For each of 9 crystals that contain nickel, the workflow calculated the volume per atom, bulk modulus, Young's modulus and minimum optical phonon frequency with MACE-MPA-0, using MACE. The results are collected in the following table.

```
crystal     structure  volume per atom (Å³)  bulk modulus (GPa)  Young's modulus (GPa)  min. optical phonon at Γ (cm⁻¹)
NbNiWMo         F-43m                  15.2                 233                    120                              118
Fe4Co3Ni       P4/mmm                  11.7                 197                    229                              129
CoNiCu             C2                  11.3                 177                    213                              112
Ni3IrSi3Ge         Pm                  13.1                 162                    191                              101
NiPtRu2Ge4         Pm                  15.3                 133                    137                               58
NiRuGe4          R-3m                  16.6                 122                     74                               55
Al3In3Ni4        P2/m                  16.0                 104                    145                               58
NiAu2PtSi4         Pm                  16.6                  94                     70                               34
CoNiSnS4           Cm                  18.6                  65                     60                               69
```

The largest volume per atom in this set belongs to CoNiSnS4 (18.6 Å³), and the smallest volume per atom belongs to CoNiCu (11.3 Å³). Comparing the columns shows that a smaller volume per atom mostly accompanies a higher Young's modulus, even if the pattern has exceptions. A counterexample appears with Al3In3Ni4 and NbNiWMo: with 145 GPa against 120 GPa, Al3In3Ni4 has the higher Young's modulus, and still its volume per atom is larger, at 16.0 Å³ compared with 15.2 Å³.